Crystals of space group Cm: calculated volume per atom, density and formation energy

For 11 crystals of space group Cm, the volume per atom, density and formation energy were calculated with SevenNet-l3i5+D3(BJ) using SevenNet 0.13.0, and the results are collected in the following table. The column for the mean atomic mass requires no calculation, as its values are determined by the chemical formula alone.

| crystal | mean atomic mass (u) | volume per atom (Å³) | density (g/cm³) | formation energy (eV/atom) |
|---|---|---|---|---|
| Mg8TeSeS6 | 37 | 23.8 | 2.6 | −1.364 |
| Al3Ga5As4P4 | 53 | 21.3 | 4.2 | −0.421 |
| Mg3Cd3Se2S4 | 58 | 19.6 | 4.9 | −1.010 |
| SnSiO3 | 39 | 12.7 | 5.1 | −2.025 |
| Sn3Se4S2 | 82 | 25.1 | 5.4 | −0.422 |
| GaIn5SbAs5 | 95 | 28.5 | 5.5 | −0.163 |
| GaIn5Sb6 | 115 | 34.0 | 5.6 | −0.040 |
| AlGa2In3N6 | 50 | 13.3 | 6.2 | −0.416 |
| BiSb2AsTe4S2 | 110 | 29.0 | 6.3 | −0.176 |
| La4Lu2ScAlO12 | 58 | 14.1 | 6.9 | −3.472 |
| HfZn2SnO6 | 52 | 12.5 | 7.0 | −2.134 |

Among all entries, the largest volume per atom is found for GaIn5Sb6 and the smallest volume per atom for HfZn2SnO6, with values of 34.0 Å³ and 12.5 Å³ respectively. Sorting the crystals by formation energy reveals a general tendency for the volume per atom to be larger where the formation energy is higher.

The trend does not hold for every pair. For AlGa2In3N6 the formation energy is −0.416 eV/atom, higher than the −1.364 eV/atom of Mg8TeSeS6, but the volume per atom of AlGa2In3N6 is 13.3 Å³, which is smaller than the 23.8 Å³ found for Mg8TeSeS6. For Sn3Se4S2 and AlGa2In3N6, the formation energy takes almost the same value (−0.422 eV/atom and −0.416 eV/atom), whereas the volume per atom clearly does not (25.1 Å³ and 13.3 Å³).